Crystals that contain gallium: calculated longitudinal speed of sound and elastic constant C11

The table below lists the longitudinal speed of sound and elastic constant C11 of 9 crystals that contain gallium, calculated with PET-OMAD-S in UPET.

```
crystal       structure  longitudinal speed of sound (km/s)  C11 (GPa)
Sc2AlGaN4        P4/mmm                               9.319     473.60
Ti3V3GaGe            R3                               5.646     202.93
MgZrGaRu          F-43m                               4.889     145.97
Ga7Sb3P4             R3                               4.777     120.53
Ga2SbAs           P-4m2                               4.221     101.82
Ga2Se3             R-3c                               3.995     110.47
Al3Ga2In2Sb7      I-4m2                               3.940      85.33
Ga2InSb3          I-4m2                               3.662      81.62
AlGaBi2          P4/mmm                               2.707      69.13
```

Crystals with a higher elastic constant C11 tend to have a higher longitudinal speed of sound as well. An exception is Ga2Se3: its elastic constant C11 (110.47 GPa) is higher than that of Ga2SbAs (101.82 GPa), yet its longitudinal speed of sound (3.995 km/s) is lower than that of Ga2SbAs (4.221 km/s).